# The minimum direct gaps of crystals of space group R3 from calculation

The following table gives 8 crystals of space group R3 together with their minimum direct gaps, as obtained from WC calculations run in Quantum ESPRESSO. The structures themselves come from an earlier relaxation with r2SCAN, not from the method used for the properties. The mean atomic mass was not obtained from the calculations but simply worked out from each formula.

```json
[
  {"crystal": "Y2GaTlO6", "minimum direct gap (eV)": 1.69, "mean atomic mass (u)": 54.79},
  {"crystal": "Li2TaBiO6", "minimum direct gap (eV)": 1.85, "mean atomic mass (u)": 49.98},
  {"crystal": "Sc2AlBiO6", "minimum direct gap (eV)": 2.76, "mean atomic mass (u)": 42.19},
  {"crystal": "Y2GaInO6", "minimum direct gap (eV)": 2.92, "mean atomic mass (u)": 45.83},
  {"crystal": "Sc2AlInO6", "minimum direct gap (eV)": 3.90, "mean atomic mass (u)": 32.77},
  {"crystal": "LaSc2AlO6", "minimum direct gap (eV)": 4.32, "mean atomic mass (u)": 35.18},
  {"crystal": "Sc3GaO6", "minimum direct gap (eV)": 4.35, "mean atomic mass (u)": 30.06},
  {"crystal": "Sc2AlGaO6", "minimum direct gap (eV)": 4.46, "mean atomic mass (u)": 28.26}
]
```

The minimum direct gap ranges from 1.69 eV for Y2GaTlO6 up to 4.46 eV for Sc2AlGaO6. A larger minimum direct gap and a lower mean atomic mass tend to go together in these crystals, even if not every crystal fits the pattern. Look at Y2GaInO6 and Sc2AlBiO6 to see that the rule is not strict: Y2GaInO6 has a larger minimum direct gap (2.92 eV against 2.76 eV), but a higher mean atomic mass (45.83 u against 42.19 u). Averaged over the 5 crystals that contain scandium, the minimum direct gap is 3.96 eV. For the remaining crystals the average is 2.15 eV.

Not every crystal in this list is necessarily one that can be made. Calculations of this kind cannot settle that question, and some of the crystals exist only on paper.